The density of states near the Fermi level and maximum shift of a host atom of point defects in crystals that contain zirconium

The 12 point defects in crystals that contain zirconium in the table below were calculated with r2SCAN in the unnamed plane-wave code, and for each we give the density of states near the Fermi level and maximum shift of a host atom.

```
crystal     crystal structure                                                     defect  DOS within 0.4 eV of the Fermi level (states/eV per atom)  max. shift of a host atom (Å)
Zr5HfN6                  P2/m                  N vacancy (site 2 of 4), cell of 23 atoms                                                      0.323                          0.044
ZrN                 rock salt                           C interstitial, cell of 55 atoms                                                      0.293                          1.428
ZrHfTi4N6                C2/m  N vacancy (next to 1 Hf, 3 Ti and 2 Zr), cell of 23 atoms                                                      0.387                          0.083
Zr3CN                     R-3                           C interstitial, cell of 31 atoms                                                      0.487                          0.141
ZrHf3N4                 Pm-3m                               Hf vacancy, cell of 31 atoms                                                      0.282                          0.074
Zr3HfN4                  Imm2                 Zr vacancy (site 1 of 2), cell of 31 atoms                                                      0.264                          0.098
Zr6Al2Fe                P-62m                        Fe-on-Al antisite, cell of 27 atoms                                                      1.052                          0.297
ZrAl3                  I4/mmm                 Al vacancy (site 1 of 3), cell of 39 atoms                                                      0.301                          0.064
Zr2HfTiSi4                 Pm                        Zr-on-Ti antisite, cell of 32 atoms                                                      0.298                          0.057
Zr6CN3                     R3                  N vacancy (site 2 of 3), cell of 29 atoms                                                      0.574                          0.080
Zr7HfN8                  C2/m                 Zr vacancy (site 4 of 4), cell of 31 atoms                                                      0.269                          0.126
Zr2Ti3N5                 R-3m          Zr-on-Ti antisite (site 1 of 2), cell of 40 atoms                                                      0.366                          0.065
```

The density of states near the Fermi level is highest for the Fe-on-Al antisite in Zr6Al2Fe (1.052 states/eV per atom) and lowest for the Zr vacancy in Zr3HfN4 (0.264 states/eV per atom). Comparing the maximum shift of a host atom with the density of states near the Fermi level, no clear trend emerges across these crystals. Averaged over the 6 crystals that contain hafnium, the density of states near the Fermi level is 0.304 states/eV per atom. For the remaining crystals it is 0.512 states/eV per atom.